For this numerical experiment the density, shear modulus, effective electron mass and effective hole mass of 6 crystals that contain carbon were calculated with PBEsol, using the unnamed plane-wave code, and the results are collected in the following table.

```
crystal	density (g/cm³)	shear modulus (GPa)	electron mass (mₑ)	hole mass (mₑ)
Ge2SnC3 (Cc)	6.32	124.4	0.317	0.31
SiC (zinc blende)	3.22	186.8	0.288	0.49
Ge3C5 (P-43m)	5.71	182.4	0.353	0.54
TiSiC2 (P6_3mc)	3.60	76.2	0.352	0.69
TiSiC2 (Ima2)	3.58	68.9	0.843	1.59
SiCO4 (P2)	3.02	75.2	0.576	3.94
```

As a rule, though not without exceptions, the crystals with a larger effective electron mass are those with a lower shear modulus. Not all crystals follow the trend, as Ge3C5 and Ge2SnC3 show. The effective electron mass is larger for Ge3C5 (0.353 mₑ versus 0.317 mₑ), but the shear modulus of Ge3C5, 182.4 GPa, is higher than that of Ge2SnC3, 124.4 GPa. With effective electron mass values of 0.353 mₑ and 0.352 mₑ, Ge3C5 and TiSiC2 (P6_3mc) are nearly equal in this respect, while their shear modulus values, 182.4 GPa and 76.2 GPa, are clearly apart. The calculated shear modulus reaches its largest value for SiC, namely 186.8 GPa, and its smallest for TiSiC2 (Ima2), namely 68.9 GPa.